**Calculated transverse speed of sound and shear modulus for crystals of two elements**

Each row is one of 10 crystals of two elements, and the columns give the transverse speed of sound and shear modulus. The numbers are calculated, using PBE+D3 as implemented in SIESTA.

```json
[
  {"crystal": "GaN", "structure": "wurtzite", "transverse speed of sound (km/s)": 4.25, "shear modulus (GPa)": 107.51},
  {"crystal": "GeO2", "structure": "P4_2/mnm", "transverse speed of sound (km/s)": 4.23, "shear modulus (GPa)": 104.82},
  {"crystal": "GaP", "structure": "zinc blende", "transverse speed of sound (km/s)": 3.53, "shear modulus (GPa)": 50.18},
  {"crystal": "MgSe", "structure": "rock salt", "transverse speed of sound (km/s)": 3.28, "shear modulus (GPa)": 44.50},
  {"crystal": "MgTe", "structure": "rock salt", "transverse speed of sound (km/s)": 2.78, "shear modulus (GPa)": 36.94},
  {"crystal": "ZnO", "structure": "wurtzite", "transverse speed of sound (km/s)": 2.39, "shear modulus (GPa)": 31.98},
  {"crystal": "GaSb", "structure": "zinc blende", "transverse speed of sound (km/s)": 2.37, "shear modulus (GPa)": 30.04},
  {"crystal": "CdS", "structure": "wurtzite", "transverse speed of sound (km/s)": 1.76, "shear modulus (GPa)": 14.69},
  {"crystal": "CdSe", "structure": "wurtzite", "transverse speed of sound (km/s)": 1.44, "shear modulus (GPa)": 11.51},
  {"crystal": "CuBr", "structure": "zinc blende", "transverse speed of sound (km/s)": 1.31, "shear modulus (GPa)": 8.92}
]
```

Every crystal holds the same place in the ranking by shear modulus as in the ranking by transverse speed of sound. Of all the crystals here, GaN has the highest shear modulus, at 107.51 GPa, and CuBr has the lowest, at 8.92 GPa.